The table below lists ionisation energy and band gap for 9 single layers, all calculated with PBEsol in GPAW 26.7.0.

```
crystal        ionisation energy (eV)  band gap (eV)
AlClO                            7.85            5.9
MgCdICl3                         6.84            3.2
MgCdI4                           6.28            2.3
NaAgBi2Cl8                       6.25            1.6
TaReS4                           5.75            1.4
AlHO2                            5.73            4.3
Bi6Sb2Se11S                      5.73            0.7
GaN                              5.42            2.0
GeSnSb4Te6Se2                    4.86            0.5
```

There is a general tendency for a higher ionisation energy to come with a larger band gap. NaAgBi2Cl8 and AlHO2 don't fit this. The ionisation energy of NaAgBi2Cl8 is higher (6.25 eV vs. 5.73 eV), but its band gap of 1.6 eV is smaller than the 4.3 eV of AlHO2. TaReS4 also goes against the trend when compared with GaN. It has the higher ionisation energy, 5.75 eV to 5.42 eV, and still its band gap of 1.4 eV is smaller than the 2.0 eV found for GaN. Of all crystals in the table, AlClO has the highest ionisation energy (7.85 eV) and GeSnSb4Te6Se2 the lowest ionisation energy (4.86 eV). A close match in ionisation energy doesn't mean a close band gap. Compare TaReS4 (5.75 eV, 1.4 eV) with AlHO2 (5.73 eV, 4.3 eV). If we group the 3 crystals that contain chlorine on their own, their ionisation energy averages 6.98 eV. The others average 5.63 eV.